For 11 point defects in crystals that contain lead, the gap between filled and empty levels and maximum atomic spin moment were computed at the HSE06 level with VASP. The table gives the results. Structures used here come from earlier relaxations with PBE.

```
crystal	crystal structure	defect	gap between filled and empty levels (eV)	max. spin moment of an atom (μB)
CsPb2Br5	I4/mcm	Ba-doped, cell of 32 atoms	0.0	0.314
ZrTiPb2O6	P4mm	16.7% P	0.0	0.322
PbSe	rock salt	Pb vacancy, cell of 31 atoms	0.0	0.102
Si14GePb	P-42m	In-doped, cell of 32 atoms	0.0	0.084
Pb2TeS	R-3m	C-doped, −1.5% biaxial strain in the (0001) plane, cell of 28 atoms	0.2	0.000
Ti2Pb4Sb2O13	Imm2	Sb vacancy, cell of 41 atoms	0.4	0.616
ZrTi2Pb3O9	Pmm2	11.1% N	0.5	0.543
PbTiO3	P4mm	25% In	1.1	0.460
SrGePbO4	P2_12_12_1	N-doped, cell of 28 atoms	1.7	0.572
EuPbTe2	R-3m	Pb-on-Eu antisite, cell of 28 atoms	1.8	6.729
Pb2BrClF2	P4mm	S-doped, cell of 24 atoms	1.9	0.529
```

As the gap between filled and empty levels grows, the maximum atomic spin moment tends to grow with it, though not in every case. Compare S-doped Pb2BrClF2 and the Sb vacancy in Ti2Pb4Sb2O13: the gap between filled and empty levels is 1.9 eV for S-doped Pb2BrClF2 and 0.4 eV for the Sb vacancy in Ti2Pb4Sb2O13, while the maximum atomic spin moment is 0.529 μB and 0.616 μB. Against the tendency, the maximum atomic spin moment of S-doped Pb2BrClF2 is smaller. No crystal in the table exceeds the maximum atomic spin moment of the Pb-on-Eu antisite in EuPbTe2, and none falls below that of C-doped Pb2TeS.